## Calculated density of states near the Fermi level and work function of films that contain tungsten

I calculated the density of states near the Fermi level and work function of 20 films that contain tungsten with PBE, using CP2K, and collect the results in the table below. Before these calculations, I had relaxed all structures with PBEsol.

| crystal | crystal structure | film | DOS within 0.2 eV of the Fermi level (states/eV per atom) | work function (eV) |
|---|---|---|---|---|
| WMoSi4(001) | I4_1/amd | 15.6 Å | 0.300 | 4.534 |
| ZrWTe8(110) | P422 | 13.7 Å | 0.360 | 3.969 |
| W6C5(110) | C2/m | 8.7 Å | 0.369 | 4.404 |
| WMoB4(11-20) | R3m | 9.0 Å | 0.409 | 5.003 |
| NbW2MoSi8(010) | Cmmm | 11.9 Å | 0.440 | 4.482 |
| W3Si4Ge2(010) | C2/m | 9.2 Å | 0.509 | 4.503 |
| RuWO4(010) | Cmmm | 6.8 Å | 0.522 | 5.562 |
| W3Si5Ge(100) | Fmm2 | 9.1 Å | 0.540 | 4.396 |
| CoW2B2(100) | Immm | 6.3 Å | 0.551 | 4.708 |
| HfWO4(101) | P4/mmm | 8.6 Å | 0.553 | 3.817 |
| HfWTe8(100) | P422 | 13.0 Å | 0.566 | 4.611 |
| CoWP(001) | Pnma | 10.0 Å | 0.642 | 4.344 |
| Ta2WMo3(010) | – | 14 Å, W at the surface | 0.644 | 4.613 |
| WMoN2(100) | Imm2 | 4.3 Å | 0.649 | 4.293 |
| RhWS2O2(010) | Cmmm | 12.0 Å | 0.649 | 5.498 |
| Ta2WMo2(010) | Fmmm | 9.1 Å | 0.704 | 4.862 |
| CoWSi(100) | Pnma | 6.0 Å | 0.709 | 4.535 |
| NbW2SiGe5(010) | Cm | 7.0 Å | 0.722 | 4.290 |
| RuW(11-20) | R-3m | 8.3 Å | 0.929 | 4.237 |
| Nb2W(001) | Fmmm | 6.9 Å | 0.951 | 4.554 |

The density of states near the Fermi level ranges from 0.300 states/eV per atom for WMoSi4(001) to 0.951 states/eV per atom for Nb2W(001). In this table I find no clear relation between the density of states near the Fermi level and the work function. With densities of states near the Fermi level of 0.642 states/eV per atom and 0.649 states/eV per atom, CoWP(001) and RhWS2O2(010) are almost alike in this respect. Their work functions, however, are distinctly different: 4.344 eV and 5.498 eV.